Calculations with PET-MAD-S 1.6 in UPET 0.3.1 were carried out for 11 crystals that contain sodium. The resulting mean nearest-neighbour distance and density are summarized in the table. The mean atomic mass is not a result of the calculations but follows directly from the chemical formula.

```
crystal     structure  mean atomic mass (u)  mean nearest-neighbour distance (Å)  density (g/cm³)
Na2AuBr2Cl       P3m1                 73.03                                 2.86            4.920
NaNbO3            R3c                 32.78                                 1.99            4.560
Na2AgSn      P6_3/mmc                 68.14                                 3.03            4.403
NaYSe2           R-3m                 67.46                                 2.91            4.380
KNa3Ga6          I4mm                 52.64                                 2.78            3.614
Na4Cd2CS2      P4/mmm                 43.66                                 2.61            3.540
Na2BrF           R-3m                 36.22                                 2.58            3.210
Na3YBr6         Fm-3m                 63.73                                 3.00            3.069
NaScNCl           R3m                 29.35                                 2.39            3.059
Na2ZnS2        P2_1/c                 35.10                                 2.50            2.754
NaCNO             R3m                 16.25                                 1.50            1.937
```

- Values of the mean nearest-neighbour distance range from 1.50 Å for NaCNO to 3.03 Å for Na2AgSn.
- A broad positive relation between mean atomic mass and mean nearest-neighbour distance is seen: the crystals with a higher mean atomic mass mostly show a larger mean nearest-neighbour distance.
- One deviation is seen for Na2AuBr2Cl compared with Na3YBr6: the mean atomic mass is higher for Na2AuBr2Cl (73.03 u) than for Na3YBr6 (63.73 u), whereas the mean nearest-neighbour distance of Na2AuBr2Cl (2.86 Å) is smaller than that of Na3YBr6 (3.00 Å).